For 12 crystals of space group P3m1 that contain tellurium, the formation energy, band gap and volume per atom were calculated with r2SCAN using the unnamed plane-wave code, and the results are collected in the table below. The column for the mean atomic mass is derived from the formula of each crystal rather than from the calculations.

| crystal | formation energy (eV/atom) | band gap (eV) | volume per atom (Å³) | mean atomic mass (u) |
|---|---|---|---|---|
| Mg3TeSe2 | -1.31 | 2.3 | 28.6 | 59.7 |
| MgCd2Te3 | -0.73 | 1.6 | 34.8 | 105.3 |
| Zn2TeSe | -0.67 | 1.0 | 25.6 | 84.3 |
| LiAlTe2 | -0.71 | 1.0 | 26.6 | 72.3 |
| Mg2Cd2TeS3 | -1.11 | 0.8 | 26.3 | 62.2 |
| Zn6TeSeS4 | -0.85 | 0.7 | 21.5 | 60.6 |
| Cd2TeSe | -0.64 | 0.7 | 32.0 | 107.8 |
| MgHgTe2 | -0.62 | 0.6 | 34.7 | 120.0 |
| Zn5PbTe5S | -0.52 | 0.4 | 29.3 | 100.3 |
| ZnHgTeSe | -0.39 | 0.0 | 28.9 | 118.1 |
| Cd2Sn2TeS3 | -0.44 | 0.0 | 29.9 | 85.8 |
| Hg2TeSe | -0.21 | 0.0 | 32.5 | 151.9 |

Crystals with a larger band gap tend to have a lower formation energy, although the relation is not strict. Zn2TeSe departs from this tendency: its band gap is larger than that of Zn6TeSeS4 (1.0 eV against 0.7 eV), yet its formation energy is higher (-0.67 eV/atom against -0.85 eV/atom). Averaged over the 4 crystals that contain magnesium, the band gap is 1.3 eV. For the others, the mean is 0.5 eV.